## Results for crystals that contain scandium: minimum direct gaps

The table below lists the minimum direct gaps of 12 crystals that contain scandium, as they were calculated with PBE in Elk 10.4.9. Relaxation of the crystal structures had been carried out earlier, with PBEsol. No calculation was needed for the mean atomic mass, which was obtained from the formula of each crystal.

| crystal | structure | minimum direct gap (eV) | mean atomic mass (u) |
|---|---|---|---|
| ScPdSb | half-Heusler | 1.2 | 91.05 |
| ScNiSb | half-Heusler | 1.3 | 75.14 |
| MgSc2Se4 | spinel | 1.1 | 61.44 |
| YScInN3 | I4mm | 0.7 | 48.45 |
| ScInN2 | P3m1 | 1.5 | 46.95 |
| Sc3InN4 | C2/m | 1.4 | 38.21 |
| Sc3InN4 | P4/mmm | 0.3 | 38.21 |
| Sc2GaInO6 | R3 | 3.5 | 37.04 |
| ScGaN2 | R-3m | 2.9 | 35.67 |
| ScGaN2 | P-4m2 | 2.8 | 35.67 |
| MgSc2S4 | spinel | 1.5 | 34.64 |
| ScAlP2 | P3m1 | 1.8 | 33.47 |

- The minimum direct gap ranged from 0.3 eV for Sc3InN4 (P4/mmm) to 3.5 eV for Sc2GaInO6.
- As a tendency, the minimum direct gap decreased across the table as the mean atomic mass increased.
- This did not hold for ScNiSb and Sc3InN4 (P4/mmm). The mean atomic mass of ScNiSb was higher (75.14 u against 38.21 u), while its minimum direct gap was larger (1.3 eV against 0.3 eV).
- The mean minimum direct gap was 3.1 eV for the 3 crystals that contain gallium and 1.2 eV for the others.